The table lists the change in volume per atom and distance to the site's neighbours of 10 point defects in crystals that contain phosphorus. All values were calculated with r2SCAN+D3(BJ)-ATM in the unnamed code.

```
crystal      crystal structure                                                             defect  change in volume (%)  mean distance to neighbours (Å)
BP                    wurtzite                                         Sb-doped, cell of 72 atoms                 1.313                             2.15
Be3P2                     Ia-3                                         Cu-doped, cell of 40 atoms                 0.215                             2.29
Ca3Zn2Cu2P4              P-3m1                                         Ge-doped, cell of 33 atoms                 1.166                             2.37
Al5GaAs2P4                P3m1                                                             20% Zn                -0.570                             2.43
NaZnP                   P4/nmm  Ga-doped, +3% biaxial strain in the (001) plane, cell of 24 atoms                -0.474                             2.49
RuPSe                   P2_1/c                                                             25% Te                 7.008                             2.54
In5Sb2P3                   R3m                                                             25% Si                -2.784                             2.61
Ta4As3P                     C2                                         Ge-doped, cell of 32 atoms                 0.127                             2.61
Li3P                  P6_3/mmc                   12.5% Ge, +2% biaxial strain in the (0001) plane                 1.060                             2.70
In6As5P                   P3m1                                         Se-doped, cell of 48 atoms                 0.909                             2.74
```

At one end of the change in volume per atom column stands RuPSe with 25% Te with 7.008 %. At the other end stands In5Sb2P3 with 25% Si with -2.784 %. The distance to the site's neighbours and the change in volume per atom show no clear relation in this table.